Below are the electron affinity and surface energy relative to the bulk and H2 of 6 films with (001) faces that contain germanium, all calculated with PBEsol in VASP.

| crystal | crystal structure | film | electron affinity (eV) | surface energy against bulk and H2 (J/m²) |
|---|---|---|---|---|
| Ge(001) | P4_32_12 | 8.8 Å, H-capped | 3.8 | 0.46 |
| SiGeSn(001) | C2/m | 10.6 Å, H-capped | 3.9 | 0.56 |
| Si3Ge2(001) | C2/m | 16.0 Å, H-capped | 3.9 | 0.39 |
| SiGe(001) | C2/c | 11.1 Å, H-capped | 3.7 | 0.40 |
| Ge3Sn(001) | C2/m | 14.3 Å, H-capped | 4.2 | 0.59 |
| GeSn(001) | Pmma | 6.2 Å, H-capped | 4.3 | 0.77 |

There is a tendency for a higher surface energy relative to the bulk and H2 to come with a larger electron affinity. Compare Ge(001) with Si3Ge2(001). The surface energy relative to the bulk and H2 of Ge(001) is higher (0.46 J/m² against 0.39 J/m²), and still its electron affinity of 3.8 eV is smaller than that of Si3Ge2(001), which is 3.9 eV.